### Calculated mean nearest-neighbour distance, maximum zone-centre phonon frequency without LO shift, minimum direct gap and density of crystals that contain zirconium

The table below lists the calculated mean nearest-neighbour distance, maximum zone-centre phonon frequency without LO shift, minimum direct gap and density of 8 crystals that contain zirconium, obtained with r2SCAN in the unnamed code.

| crystal | mean nearest-neighbour distance (Å) | max. phonon at Γ, no LO shift (cm⁻¹) | minimum direct gap (eV) | density (g/cm³) |
|---|---|---|---|---|
| ZrHf3O8 (I-42m) | 2.06 | 717.8 | 5.060 | 9.4 |
| MgZr4ZnO10 (Amm2) | 2.02 | 717.7 | 4.936 | 4.7 |
| ZrHfO4 (I-4m2) | 2.07 | 637.4 | 4.851 | 6.5 |
| Ba2ZrSnO6 (Fm-3m) | 2.25 | 776.2 | 4.836 | 6.7 |
| BaZrAl2O6 (R32) | 2.00 | 761.6 | 3.552 | 5.8 |
| SrZrAl2O6 (I-42m) | 1.98 | 768.8 | 3.275 | 5.4 |
| ZrCdO3 (R3c) | 2.09 | 749.6 | 3.207 | 6.4 |
| ZrGeO4 (Pmn2_1) | 1.94 | 810.6 | 2.660 | 5.7 |

The highest density in the table belongs to ZrHf3O8 (9.4 g/cm³), and the lowest to MgZr4ZnO10 (4.7 g/cm³). There is a general trend for the mean nearest-neighbour distance to be larger where the density is higher. ZrHf3O8 does not fit this tendency: its density is higher than that of ZrCdO3 (9.4 g/cm³ against 6.4 g/cm³), yet its mean nearest-neighbour distance is smaller (2.06 Å against 2.09 Å). A similar case is ZrGeO4 compared with MgZr4ZnO10. Although the density of ZrGeO4 is higher (5.7 g/cm³ versus 4.7 g/cm³), its mean nearest-neighbour distance is smaller, at 1.94 Å compared with 2.02 Å.